# Films that contain silicon: mean nearest-neighbour distance, ionisation energy and minimum direct gap

For 10 films that contain silicon, the mean nearest-neighbour distance, ionisation energy and minimum direct gap below were calculated with PBEsol in Quantum ESPRESSO.

| crystal | crystal structure | film | mean nearest-neighbour distance (Å) | ionisation energy (eV) | minimum direct gap (eV) |
|---|---|---|---|---|---|
| SiC3(11-20) | R3m | 4.2 Å | 1.55 | 4.69 | 0.49 |
| SiO2(10-10) | P3_121 | 10.0 Å | 1.60 | 7.96 | 3.87 |
| LiSiNO(100) | Pca2_1 | 7.8 Å | 1.69 | 6.06 | 3.60 |
| SiGeN2O(001) | P2_1 | 9.6 Å | 1.70 | 6.52 | 2.95 |
| Si2GeN4(001) | P2_1/m | 13.6 Å | 1.74 | 7.28 | 3.21 |
| MgSiO3(100) | C2/m | 10.3 Å | 1.77 | 6.54 | 3.24 |
| TiSiC2(11-20) | P3m1 | 6.5 Å | 1.87 | 4.32 | 0.85 |
| MgSiN2(11-20) | R-3m | 7.1 Å | 1.89 | 4.16 | 1.32 |
| ZrSiC2(11-20) | P6_3mc | 6.6 Å | 1.91 | 3.55 | 0.92 |
| La2CuAgSi2(11-20) | P-6m2 | 4.2 Å | 2.58 | 3.53 | 0.23 |

The largest mean nearest-neighbour distance belongs to La2CuAgSi2(11-20), at 2.58 Å, and the smallest mean nearest-neighbour distance to SiC3(11-20), at 1.55 Å. Crystals with a larger mean nearest-neighbour distance mostly have a lower ionisation energy. Compare Si2GeN4(001) and SiC3(11-20): Si2GeN4(001) has the larger mean nearest-neighbour distance (1.74 Å, 1.55 Å), but the higher ionisation energy (7.28 eV, 4.69 eV).